### Computed density of states near the Fermi level and distance to the site's neighbours for a set of point defects in crystals that contain oxygen

Listed below are 9 point defects in crystals that contain oxygen together with their density of states near the Fermi level and distance to the site's neighbours, as calculated with r2SCAN in GPAW.

| crystal | crystal structure | defect | DOS within 0.4 eV of the Fermi level (states/eV per atom) | mean distance to neighbours (Å) |
|---|---|---|---|---|
| AgO | P4_2/mmc | 25% N | 0.402 | 2.086 |
| HfTeO | P3m1 | 25% N | 0.130 | 2.087 |
| ReO3 | ReO3 type | 25% Ta | 0.192 | 1.947 |
| CdO | rock salt | 25% In | 0.115 | 2.372 |
| RuO2 | rutile | 25% N | 0.778 | 1.913 |
| Y3TiO6 | P-62m | 16.7% P | 0.001 | 2.268 |
| Ir3RuO8 | C2/m | 12.5% N | 0.416 | 1.921 |
| CuO | zinc blende | 25% N | 0.752 | 1.838 |
| BaBiO3 | C2/m | 16.7% N | 0.111 | 2.105 |

The density of states near the Fermi level spans a range from 0.001 states/eV per atom for Y3TiO6 with 16.7% P to 0.778 states/eV per atom for RuO2 with 25% N. Crystals with a larger distance to the site's neighbours mostly show a lower density of states near the Fermi level, even if a few do not follow this pattern.

A counterexample is provided by AgO with 25% N and ReO3 with 25% Ta. With a distance to the site's neighbours of 2.086 Å, AgO with 25% N lies above ReO3 with 25% Ta at 1.947 Å, but its density of states near the Fermi level, at 0.402 states/eV per atom, is higher than the 0.192 states/eV per atom found for ReO3 with 25% Ta. Compare RuO2 with 25% N and Ir3RuO8 with 12.5% N: the distance to the site's neighbours is 1.913 Å and 1.921 Å, nearly identical, whereas the density of states near the Fermi level is 0.778 states/eV per atom and 0.416 states/eV per atom.